## Crystals of space group C2/c: volume per atom and band gap

The volume per atom and band gap given here for 11 crystals of space group C2/c came from PBEsol calculations run in GPAW. The column of mean atomic mass was derived from the chemical formula alone and was not calculated.

```
crystal   volume per atom (Å³)  mean atomic mass (u)  band gap (eV)
ZnBe2                    9.981                    28          0.000
Nb2O2F3                 12.576                    39          0.000
Mn5C2                    8.777                    43          0.000
SiGe2                   21.910                    58          0.399
TiTaNbN3                10.116                    61          0.000
Ni5Ge3                  12.009                    64          0.000
FeAs4                   17.867                    71          0.154
Na3Bi2                  29.864                    97          0.000
K3Bi2                   39.817                   107          0.000
Rb3Bi2                  44.941                   135          0.000
Cs3Bi2                  49.608                   163          0.000
```

In most pairs of crystals, the one with the larger volume per atom also had the higher mean atomic mass. Not every pair followed it. Nb2O2F3 had a larger volume per atom than TiTaNbN3 (12.576 Å³ against 10.116 Å³), but a mean atomic mass of 39 u, which was lower than the 61 u of TiTaNbN3. Likewise, SiGe2 had a larger volume per atom than Ni5Ge3, 21.910 Å³ compared with 12.009 Å³. Its mean atomic mass, at 58 u, was nevertheless lower than the 64 u recorded for Ni5Ge3. Cs3Bi2 came out with the largest volume per atom (49.608 Å³), while Mn5C2 had the smallest (8.777 Å³). The mean volume per atom was 41.057 Å³ for the 4 crystals that contain bismuth and 13.319 Å³ for the rest.